## Calculated elastic constant C11 and bulk modulus of crystals of space group P4/mmm

Calculations with PBE, carried out in the unnamed plane-wave code, provide the elastic constant C11 and bulk modulus of the 10 crystals of space group P4/mmm listed below.

| crystal | C11 (GPa) | bulk modulus (GPa) |
|---|---|---|
| Mg6Zn2PN | 100.30 | 50.65 |
| MgZnS2 | 146.99 | 79.38 |
| CaMgNb2P4 | 235.34 | 109.86 |
| Ti2MnIr | 388.66 | 211.28 |
| Ca2ZrTiO6 | 283.22 | 164.61 |
| Li2MgSn | 74.43 | 32.43 |
| Ba2TaAlO6 | 307.25 | 155.37 |
| InNi2Ag | 188.67 | 128.70 |
| LaTi2AuO6 | 307.12 | 185.02 |
| MgHgS2 | 115.92 | 71.38 |

In general, crystals with a higher bulk modulus also have a higher elastic constant C11, although the relation is not strict. This does not hold for Ca2ZrTiO6 and Ba2TaAlO6. The bulk modulus is 164.61 GPa for Ca2ZrTiO6 and 155.37 GPa for Ba2TaAlO6, whereas the elastic constant C11 is 283.22 GPa for Ca2ZrTiO6 and 307.25 GPa for Ba2TaAlO6, so that the elastic constant C11 of Ca2ZrTiO6 is lower.

The 5 crystals that contain magnesium have a mean bulk modulus of 68.74 GPa, compared with 169.00 GPa for the remaining crystals. Of the crystals in the table, Ti2MnIr has the highest bulk modulus, at 211.28 GPa, and Li2MgSn has the lowest, at 32.43 GPa.